# Calculated change in volume per atom and distance to the site's neighbours, point defects in crystals that contain gallium

The table covers 10 point defects in crystals that contain gallium. Their change in volume per atom and distance to the site's neighbours were not measured but calculated, using PBEsol as implemented in the unnamed code.

```
crystal      crystal structure                      defect  change in volume (%)  mean distance to neighbours (Å)
GaIn7Sb7As                  Cm  Te-doped, cell of 32 atoms                   1.0                             2.93
Ga2In5As5P2                R3m  Pb-doped, cell of 56 atoms                   0.8                             2.68
Ga3Pt2                   P-3m1  Cu-doped, cell of 30 atoms                  -0.5                             2.68
AlGaInP3                C222_1  Cd-doped, cell of 24 atoms                   1.5                             2.51
GaP                zinc blende                    12.5% Ge                   0.8                             2.39
Ga4SbAsP2                  R3m  Si-doped, cell of 32 atoms                  -0.8                             2.36
Al3Ga2InN6                  Cm  Pb-doped, cell of 48 atoms                   1.0                             2.25
Ga2O3                     C2/m                    12.5% Ni                  -1.2                             1.97
AlGaPN                  Pmn2_1                    12.5% Mn                  -1.3                             1.96
Al2GaB2N5                  R3m                      25% Si                  11.5                             1.76
```

The change in volume per atom and the distance to the site's neighbours showed no clear relation in this table.